All lattice parameter a and formation energy values for the 15 crystals of space group F-43m that contain oxygen below were calculated in VASP 6.6.1 at the LDA level.

```
crystal,a (Å),formation energy (eV/atom)
BaSrZrTiO6,8.035,-3.6167
BaCaScTaO6,8.038,-3.5430
KCaHfNbO6,7.990,-3.3111
RbCaHfNbO6,8.029,-3.2804
NaCaHfNbO6,7.952,-3.2586
MgZnAl4O8,8.032,-3.2353
CsCaHfNbO6,8.106,-3.1984
Al4GaCuO8,8.011,-2.8943
CsRbW4O12,10.269,-2.5023
V4ZnCdO8,8.292,-2.3030
MgGa4CdO8,8.429,-2.2538
GaIn4CuO8,8.841,-1.7112
ZnCdNi4O8,8.220,-1.2039
CdNi4HgO8,8.395,-1.0237
Hg4TeO7,9.317,-0.5814
```

There is a general tendency for the lattice parameter a to be larger in crystals whose formation energy is higher. The tendency does not hold for every pair. NaCaHfNbO6 has the higher formation energy (-3.2586 eV/atom against -3.6167 eV/atom for BaSrZrTiO6), yet its lattice parameter a of 7.952 Å is smaller than that of BaSrZrTiO6, at 8.035 Å. Along the series NaCaHfNbO6 -3.2586 eV/atom, KCaHfNbO6 -3.3111 eV/atom, RbCaHfNbO6 -3.2804 eV/atom, CsCaHfNbO6 -3.1984 eV/atom, the formation energy does not change in one direction all the way.